The following table gives the volume per atom, formation energy and band gap of 11 crystals that contain tellurium, as calculated in ABINIT with LDA. The mean atomic mass column follows from the chemical formula and does not depend on the calculations.

```
crystal     structure  volume per atom (Å³)  mean atomic mass (u)  formation energy (eV/atom)  band gap (eV)
AlCuTe2         I-42d                  26.1                 86.43                     −0.2958           1.17
Sr4TeO3         Pm-3m                  22.2                 65.76                     −2.1369           2.02
SrCaTe2          R-3m                  32.3                 95.72                     −1.7515           1.31
Ge3TeSeS         P3m1                  21.8                 76.09                     −0.2079           0.29
Cd2HgTeS2        P3m1                  26.9                102.86                     −0.4171           0.00
Li2TeO3            Cc                  11.7                 31.58                     −1.7759           2.59
ZnIn2Te4          I-4                  31.6                115.06                     −0.3166           0.82
MgZnTe2           R3m                  29.5                 86.22                     −0.5973           1.31
ZnGaInTe4         I-4                  30.0                108.62                     −0.3178           0.89
Sr4Te3O         Pm-3m                  31.3                 93.66                     −1.7342           1.32
AlInCu2Te4        I-4                  27.3                 97.41                     −0.2507           0.54
```

The formation energy and the band gap mostly move in opposite directions. A crystal with a higher formation energy usually has a smaller band gap. Comparing AlCuTe2 with Cd2HgTeS2 shows an exception. The formation energy of AlCuTe2 is higher (−0.2958 eV/atom against −0.4171 eV/atom), while its band gap is larger (1.17 eV against 0.00 eV). The formation energy of SrCaTe2 (−1.7515 eV/atom) is close to that of Li2TeO3 (−1.7759 eV/atom), but the band gap is clearly different, at 1.31 eV against 2.59 eV.

As a rule, the band gaps obtained with LDA are somewhat smaller than those found by measurement.